# Calculated minimum direct gap and lattice parameter a of crystals of space group Pnnm

For this exercise, the minimum direct gap and lattice parameter a of 8 crystals of space group Pnnm were calculated with SCAN, using VASP 6.6.1, and collected in the table below. Only the mean atomic mass was independent of the calculations, being fixed by the formula of each crystal.

```
crystal,mean atomic mass (u),minimum direct gap (eV),a (Å)
OsSe2,116.1,0.93,4.84
Cs2O,93.9,1.56,6.31
FeSe2,71.3,1.64,4.76
InS,73.4,2.15,4.78
CdCl2,61.1,3.35,6.03
MgCl2,31.7,5.85,5.75
SrCl2,52.8,5.94,6.62
CaCl2,37.0,6.08,6.21
```

The minimum direct gap was largest for CaCl2 and smallest for OsSe2, with values of 6.08 eV and 0.93 eV. When the crystals were compared by mean atomic mass and by minimum direct gap, a higher mean atomic mass was mostly matched by a smaller minimum direct gap.

Comparing InS with FeSe2 gave a counterexample. The mean atomic mass of InS, 73.4 u, was higher than that of FeSe2, 71.3 u, whereas its minimum direct gap, 2.15 eV, was larger than the 1.64 eV found for FeSe2. We split the table into the 4 crystals that contain chlorine and the others. The mean minimum direct gap was 5.30 eV for the first group and 1.57 eV for the second.